Please find below the mean nearest-neighbour distance, minimum direct gap, ionisation energy and electron affinity of 14 films that contain oxygen, which I calculated with PBEsol in the unnamed code.

```
crystal         crystal structure                   film  mean nearest-neighbour distance (Å)  minimum direct gap (eV)  ionisation energy (eV)  electron affinity (eV)
Ba2ZrO4(100)               I4/mmm                  8.3 Å                               2.2095                      2.9                   3.883                     1.0
Li2MgZrO4(100)              I-4m2                  8.4 Å                               2.0396                      3.8                   5.360                     1.5
RbBrO3(11-20)                 R3m                  6.1 Å                               1.9081                      4.4                   6.623                     2.2
ThSiO4(100)              I4_1/amd                 10.7 Å                               1.7497                      4.6                   6.918                     2.5
Al2O3(11-20)                  R-3                  9.6 Å                               1.8144                      3.7                   7.344                     3.6
LiGeBO4(100)                  I-4                 11.3 Å                               1.5743                      3.6                   7.216                     3.7
HfTiO4(100)                  C2/m                 18.1 Å                               1.8954                      3.4                   7.132                     3.7
ZrO2(100)                       –  8 Å, O at the surface                               2.0184                      3.6                   7.338                     3.7
SnPbO3(110)                  Cmcm                 12.4 Å                               2.1045                      1.7                   5.587                     3.9
LiTaO3(11-20)                 R3c                  7.7 Å                               1.8990                      3.1                   7.045                     3.9
SiGeO4(010)                  Cmmm                 12.3 Å                               1.7959                      2.4                   7.809                     5.4
GeO2(101)                  rutile                  9.7 Å                               1.8134                      1.8                   7.343                     5.6
NaBiO3(11-20)                 R-3                  5.6 Å                               2.0881                      1.0                   6.624                     5.6
BSbO4(110)               I4_1/amd                  8.9 Å                               1.5895                      1.5                   8.108                     6.6
```

At 4.6 eV, the minimum direct gap of ThSiO4(100) is the largest in the table. That of NaBiO3(11-20), at 1.0 eV, is the smallest. Crystals with a larger electron affinity tend, on the whole, to have a smaller minimum direct gap.

This does not hold for Al2O3(11-20) and Ba2ZrO4(100). The electron affinity of Al2O3(11-20) is larger, at 3.6 eV against 1.0 eV, but its minimum direct gap is larger, at 3.7 eV against 2.9 eV. Likewise, ThSiO4(100) has a larger electron affinity than Li2MgZrO4(100), at 2.5 eV against 1.5 eV, but a larger minimum direct gap, at 4.6 eV against 3.8 eV.